Calculated quantities: effective hole mass, effective electron mass, minimum direct gap and formation energy. Set: 12 crystals that contain oxygen. Method: LDA. Program: VASP.

| crystal | structure | hole mass (mₑ) | electron mass (mₑ) | minimum direct gap (eV) | formation energy (eV/atom) |
|---|---|---|---|---|---|
| AlGaO3 | R32 | 1.555 | 0.337 | 4.487 | -2.8592 |
| Ba3TaGa3Si2O14 | P321 | 2.961 | 0.583 | 4.020 | -3.0125 |
| CaO | rock salt | 0.797 | 0.526 | 3.783 | -3.3906 |
| TaNbIn2O8 | P2 | 1.908 | 1.143 | 3.624 | -2.6880 |
| Si2SnO6 | C2 | 2.961 | 0.542 | 3.551 | -2.6200 |
| Sc2TiZnO6 | R3 | 1.570 | 1.809 | 3.409 | -3.3505 |
| HfAl2PbO6 | R32 | 1.153 | 0.894 | 3.093 | -2.9983 |
| SrTiSnPbO6 | I-4 | 1.287 | 0.620 | 2.897 | -2.6641 |
| W2Pb3O9 | R-3c | 0.813 | 1.621 | 2.864 | -2.0154 |
| SiGeSn2O8 | C2/m | 1.325 | 0.252 | 1.688 | -2.2538 |
| Ca2TaSbO6 | I4/m | 0.351 | 0.570 | 1.367 | -2.8216 |
| NaTlO2 | R-3m | 1.057 | 0.227 | 0.818 | -1.3841 |

The largest minimum direct gap in the table belongs to AlGaO3 (4.487 eV), the smallest to NaTlO2 (0.818 eV). Crystals with a larger minimum direct gap mostly have a lower formation energy. The tendency does not hold for AlGaO3 compared with Sc2TiZnO6. Although the minimum direct gap of AlGaO3 is larger (4.487 eV against 3.409 eV), its formation energy, -2.8592 eV/atom, is higher than the -3.3505 eV/atom of Sc2TiZnO6.